**Crystals of space group R-3m that contain boron: shear modulus, lattice parameter a and Debye temperature**

Ran 6 crystals of space group R-3m that contain boron in VASP with r2SCAN. The table lists the resulting shear modulus, lattice parameter a and Debye temperature.

\begin{tabular}{lrrr}
\hline
crystal & shear modulus (GPa) & a (Å) & elastic Debye temperature (K) \\
\hline
CrB3 & 201.97 & 5.13 & 1113 \\
MoB3 & 232.27 & 5.21 & 990 \\
ZrAl2B6 & 127.27 & 5.24 & 867 \\
Ta2WB6 & 185.41 & 5.30 & 612 \\
Zr2AlB6 & 192.69 & 5.36 & 935 \\
Y2HfB6 & 189.35 & 5.62 & 764 \\
\hline
\end{tabular}

Trend: higher shear modulus, higher Debye temperature. It holds for most rows, not all. Not all pairs follow. For MoB3, shear modulus is 232.27 GPa and Debye temperature is 990 K. For CrB3, shear modulus is 201.97 GPa and Debye temperature is 1113 K. So the higher shear modulus comes with the lower Debye temperature here. Shear modulus runs from 127.27 GPa for ZrAl2B6 up to 232.27 GPa for MoB3.